The table holds 7 crystals that contain hafnium with their elastic constant C44 and Young's modulus, all calculated with PW91 using SIESTA.

| crystal | C44 (GPa) | Young's modulus (GPa) |
|---|---|---|
| KHfPBr2 (P-6m2) | 17.4 | 24.50 |
| HfO2 (I4_1/amd) | 18.8 | 117.73 |
| HfPbO3 (cubic perovskite) | 70.2 | 220.41 |
| HfNiSi (half-Heusler) | 91.8 | 226.52 |
| Ba2ZrHfO6 (P4/mmm) | 91.9 | 243.36 |
| HfN (rock salt) | 120.9 | 396.21 |
| HfC (rock salt) | 171.7 | 440.82 |

The Young's modulus of HfC, 440.82 GPa, is the highest Young's modulus here, while that of KHfPBr2, 24.50 GPa, is the lowest Young's modulus. Every crystal takes the same place in the ranking by elastic constant C44 as in the ranking by Young's modulus.